The 16 crystals of four elements considered here were each calculated with SevenNet-l3i5, using SevenNet, and their volume per atom, shear modulus and transverse speed of sound are collected in the table.

```
crystal      structure  volume per atom (Å³)  shear modulus (GPa)  transverse speed of sound (km/s)
HfWMo2N4          P2/m                  10.5                  115                             3.093
ZrTa2NbN4         Cmmm                  11.2                   64                             2.393
ScAlInN3          C2/m                  11.2                   84                             3.852
YSc4AlN6          C2/m                  11.6                  119                             5.133
Zr3HfZn4O12         R3                  12.1                   62                             3.150
CoIrSiGe          P2_1                  13.4                   46                             2.045
K2MgZnF6         Fm-3m                  13.7                   37                             3.304
Ba2TaRuO6        Fm-3m                  13.8                   74                             3.072
CaLaPd4As4        C2/m                  19.7                   12                             1.255
Ba2Sc2As2C       P-6m2                  26.9                   18                             1.963
Al2In4As5P          Cm                  27.0                   26                             2.340
Mg2Cd2TeSe3       Pmm2                  30.0                   15                             1.831
Cu2HgSnTe4        Aem2                  31.1                   14                             1.477
MgZn2Cd3Te6       P31m                  33.9                   13                             1.608
ZnCdHg2Te4       I-42m                  34.8                   14                             1.444
Cs2Rb3KBr6        Cmmm                  38.4                    6                             1.267
```

The highest transverse speed of sound in the table belongs to YSc4AlN6, with 5.133 km/s. At the other end of the range lies CaLaPd4As4, with 1.255 km/s. A positive relation between shear modulus and transverse speed of sound is apparent. Crystals whose shear modulus is higher generally have a higher transverse speed of sound, though not in every case. ZrTa2NbN4 and K2MgZnF6 go against this tendency. ZrTa2NbN4 has the higher shear modulus of the two (64 GPa against 37 GPa). Yet its transverse speed of sound is lower: 2.393 km/s against 3.304 km/s. The tendency is also not borne out by Ba2TaRuO6 and Zr3HfZn4O12. In this case the crystal with the higher shear modulus, Ba2TaRuO6 at 74 GPa versus 62 GPa, has the lower transverse speed of sound, 3.072 km/s against 3.150 km/s. The mean transverse speed of sound is 3.775 km/s for the 3 entries that contain aluminium and 2.146 km/s for all other entries.